For 14 crystals that contain germanium, the mean nearest-neighbour distance, formation energy and density were calculated with r2SCAN using GPAW 26.7.0, and the results are collected below. The mean atomic mass is not a calculated result but follows from the chemical formula.

```json
[
  {"crystal": "PdPtSiGe", "structure": "Pm", "mean nearest-neighbour distance (Å)": 2.45, "mean atomic mass (u)": 100.6, "formation energy (eV/atom)": -0.52, "density (g/cm³)": 10.65},
  {"crystal": "Ta2W2Si5Ge3", "structure": "Pm", "mean nearest-neighbour distance (Å)": 2.66, "mean atomic mass (u)": 90.7, "formation energy (eV/atom)": -0.20, "density (g/cm³)": 10.33},
  {"crystal": "RuGe", "structure": "P2_13", "mean nearest-neighbour distance (Å)": 2.45, "mean atomic mass (u)": 86.8, "formation energy (eV/atom)": -0.29, "density (g/cm³)": 10.07},
  {"crystal": "Ti2TaVSi4Ge4", "structure": "C222", "mean nearest-neighbour distance (Å)": 2.55, "mean atomic mass (u)": 60.9, "formation energy (eV/atom)": -0.36, "density (g/cm³)": 6.90},
  {"crystal": "GeSn", "structure": "R-3m", "mean nearest-neighbour distance (Å)": 2.62, "mean atomic mass (u)": 95.7, "formation energy (eV/atom)": 0.13, "density (g/cm³)": 5.47},
  {"crystal": "Ge3Sn", "structure": "P-4m2", "mean nearest-neighbour distance (Å)": 2.53, "mean atomic mass (u)": 84.1, "formation energy (eV/atom)": 0.05, "density (g/cm³)": 5.43},
  {"crystal": "Ge3Sn", "structure": "P-3m1", "mean nearest-neighbour distance (Å)": 2.50, "mean atomic mass (u)": 84.1, "formation energy (eV/atom)": 0.06, "density (g/cm³)": 5.42},
  {"crystal": "Si3Ge2Sn3", "structure": "P1", "mean nearest-neighbour distance (Å)": 2.50, "mean atomic mass (u)": 73.2, "formation energy (eV/atom)": 0.28, "density (g/cm³)": 5.12},
  {"crystal": "Si2Ge3Sn2C", "structure": "Pm", "mean nearest-neighbour distance (Å)": 2.23, "mean atomic mass (u)": 65.4, "formation energy (eV/atom)": 0.24, "density (g/cm³)": 5.07},
  {"crystal": "Ge2SnO6", "structure": "C2/c", "mean nearest-neighbour distance (Å)": 1.78, "mean atomic mass (u)": 40.0, "formation energy (eV/atom)": -1.74, "density (g/cm³)": 4.99},
  {"crystal": "Cd2GeSnAsP3", "structure": "P1", "mean nearest-neighbour distance (Å)": 2.43, "mean atomic mass (u)": 73.0, "formation energy (eV/atom)": -0.17, "density (g/cm³)": 4.93},
  {"crystal": "Si3Ge3SnC", "structure": "R3m", "mean nearest-neighbour distance (Å)": 2.19, "mean atomic mass (u)": 54.1, "formation energy (eV/atom)": 0.29, "density (g/cm³)": 4.57},
  {"crystal": "GeS", "structure": "NiAs type", "mean nearest-neighbour distance (Å)": 2.72, "mean atomic mass (u)": 52.3, "formation energy (eV/atom)": -0.07, "density (g/cm³)": 4.33},
  {"crystal": "Si8Ge5C3", "structure": "Pm", "mean nearest-neighbour distance (Å)": 2.12, "mean atomic mass (u)": 39.0, "formation energy (eV/atom)": 0.49, "density (g/cm³)": 3.74}
]
```

A higher density mostly goes with a higher mean atomic mass, though not in every case. Compared with Ge3Sn (P-3m1), Ti2TaVSi4Ge4 has a higher density (6.90 g/cm³ versus 5.42 g/cm³) and yet a lower mean atomic mass (60.9 u versus 84.1 u). Density is mean atomic mass over volume per atom, so the heavier atoms of Ge3Sn (P-3m1) are more than offset by their larger volume per atom (25.8 Å³ against 14.6 Å³). For this reason Ge3Sn (P-3m1) is less dense than Ti2TaVSi4Ge4.